## Computed values of elastic constant C12, Debye temperature and density, crystals of three elements

Listed below are the elastic constant C12, Debye temperature and density of 14 crystals of three elements, as calculated with MACE-MPA-0 in MACE.

| crystal | structure | C12 (GPa) | elastic Debye temperature (K) | density (g/cm³) |
|---|---|---|---|---|
| FeCoPt | I4mm | 77.46 | 355.9 | 13.06 |
| MgNi3C | Pm-3m | 98.16 | 492.0 | 6.37 |
| Hf5NbN6 | P-3m1 | 190.82 | 457.8 | 12.81 |
| ZrVN2 | P-6m2 | 118.10 | 628.3 | 6.82 |
| LiBiO3 | R-3c | 76.59 | 384.2 | 7.02 |
| NiPO4 | P3_121 | 19.06 | 327.8 | 2.97 |
| B2AsP | P-4m2 | 68.34 | 658.5 | 4.16 |
| SrCu7O12 | Im-3 | 117.74 | 467.4 | 5.95 |
| Fe4Co3Ni | Im-3m | 170.10 | 482.1 | 8.16 |
| Ta5Nb5N12 | P321 | 198.24 | 589.2 | 10.29 |
| CoIrRu2 | P-6m2 | 213.93 | 491.1 | 14.04 |
| Cd3BiO8 | R-3m | 11.81 | 210.3 | 4.97 |
| ScCo3C | Pm-3m | 106.71 | 491.1 | 7.12 |
| TiIr2Mo5 | P-4m2 | 145.74 | 313.2 | 12.46 |

Looking at the elastic constant C12 column, the values range from 11.81 GPa for Cd3BiO8 up to 213.93 GPa for CoIrRu2. In most cases, the crystal with the higher elastic constant C12 also has the higher density. An exception: ZrVN2 has an elastic constant C12 of 118.10 GPa and FeCoPt one of 77.46 GPa, so the elastic constant C12 of ZrVN2 is higher. Even so, the density of ZrVN2 (6.82 g/cm³) is lower than that of FeCoPt (13.06 g/cm³). FeCoPt and LiBiO3 have nearly the same elastic constant C12 (77.46 GPa and 76.59 GPa), but clearly different values of the density: 13.06 g/cm³ and 7.02 g/cm³. If you take only the 4 crystals that contain oxygen, the mean elastic constant C12 is 56.30 GPa, compared with 138.76 GPa for the rest.